Below are calculated formation energy, density and mean nearest-neighbour distance for 15 crystals that contain germanium. The calculations used optB88-vdW and ran in CP2K 2026.2.

```
crystal	structure	formation energy (eV/atom)	density (g/cm³)	mean nearest-neighbour distance (Å)
IrGe	Pnma	-0.1650	13.337	2.5133
W2SiGe	Cmmm	0.4576	12.579	2.5645
Ta2W2Si5Ge3	Pm	-0.0314	9.930	2.6646
GePb4C5	R3m	1.3094	9.059	2.2006
ZrTi2TaSi4Ge4	C222	-0.3007	6.547	2.6278
GeSn6C7	R3m	1.0972	6.108	1.9852
Ti2Mo2Si5Ge3	Amm2	-0.1509	5.967	2.6547
GeTeSe	P3m1	-0.0554	5.934	2.8525
Al2Ge2Te5	P-3m1	-0.2828	5.399	2.9024
Ge3I5Br	P3m1	-0.7575	4.707	3.0349
GeSeS	P2_1/m	-0.2175	4.589	2.5055
GeSb2S4	I-4m2	-0.2607	4.323	2.7476
BaGeCl4	P4/nmm	-1.9577	3.564	2.7509
Si2GeC3	Cm	0.6844	3.396	1.7486
CaGeCl4	P4/nmm	-1.7031	2.878	2.6665
```

The formation energy ranges from -1.9577 eV/atom for BaGeCl4 up to 1.3094 eV/atom for GePb4C5. Sort the crystals by formation energy, and the mean nearest-neighbour distance mostly falls as you go.

Not every crystal fits. GeTeSe has a higher formation energy than ZrTi2TaSi4Ge4, -0.0554 eV/atom against -0.3007 eV/atom. Yet its mean nearest-neighbour distance is larger, 2.8525 Å against 2.6278 Å. Ta2W2Si5Ge3 breaks the pattern too when set beside GeSeS. It has the higher formation energy of the two, -0.0314 eV/atom against -0.2175 eV/atom. Its mean nearest-neighbour distance of 2.6646 Å is still larger than the 2.5055 Å found for GeSeS.